Listed here are density and mean nearest-neighbour distance for 10 crystals of four elements. The values were obtained from calculations with r2SCAN in the unnamed plane-wave code. The mean atomic mass was obtained from the formula, not from the calculations.

```json
[
  {"crystal": "TiAlCuAg (P4mm)", "mean atomic mass (u)": 61.57, "density (g/cm³)": 6.804, "mean nearest-neighbour distance (Å)": 2.64},
  {"crystal": "CaInAgSe3 (Cm)", "mean atomic mass (u)": 83.28, "density (g/cm³)": 4.544, "mean nearest-neighbour distance (Å)": 2.63},
  {"crystal": "CuBiTeO (P4/nmm)", "mean atomic mass (u)": 104.03, "density (g/cm³)": 8.839, "mean nearest-neighbour distance (Å)": 2.50},
  {"crystal": "Al6Sb3As2P (Cm)", "mean atomic mass (u)": 59.00, "density (g/cm³)": 3.822, "mean nearest-neighbour distance (Å)": 2.48},
  {"crystal": "CdAg2SiSe4 (I-42m)", "mean atomic mass (u)": 84.01, "density (g/cm³)": 5.425, "mean nearest-neighbour distance (Å)": 2.43},
  {"crystal": "TiNb2MoN4 (P3m1)", "mean atomic mass (u)": 48.21, "density (g/cm³)": 7.729, "mean nearest-neighbour distance (Å)": 2.18},
  {"crystal": "Ca2LaRuO6 (R-3)", "mean atomic mass (u)": 41.61, "density (g/cm³)": 4.926, "mean nearest-neighbour distance (Å)": 2.08},
  {"crystal": "TiMo2SiC4 (P3m1)", "mean atomic mass (u)": 39.49, "density (g/cm³)": 5.336, "mean nearest-neighbour distance (Å)": 1.98},
  {"crystal": "Hf2GeSnO8 (Imm2)", "mean atomic mass (u)": 56.36, "density (g/cm³)": 8.030, "mean nearest-neighbour distance (Å)": 1.97},
  {"crystal": "HfSiN2O (Cc)", "mean atomic mass (u)": 50.12, "density (g/cm³)": 5.507, "mean nearest-neighbour distance (Å)": 1.72}
]
```

The mean nearest-neighbour distance is largest for TiAlCuAg and smallest for HfSiN2O, with values of 2.64 Å and 1.72 Å respectively. In general, the mean atomic mass is higher where the mean nearest-neighbour distance is larger. An exception is seen for TiAlCuAg and CuBiTeO: TiAlCuAg has the larger mean nearest-neighbour distance of the two (2.64 Å against 2.50 Å), yet its mean atomic mass is lower (61.57 u against 104.03 u). A similar mean nearest-neighbour distance, 2.50 Å for CuBiTeO and 2.48 Å for Al6Sb3As2P, is accompanied by a clearly different mean atomic mass: 104.03 u and 59.00 u respectively.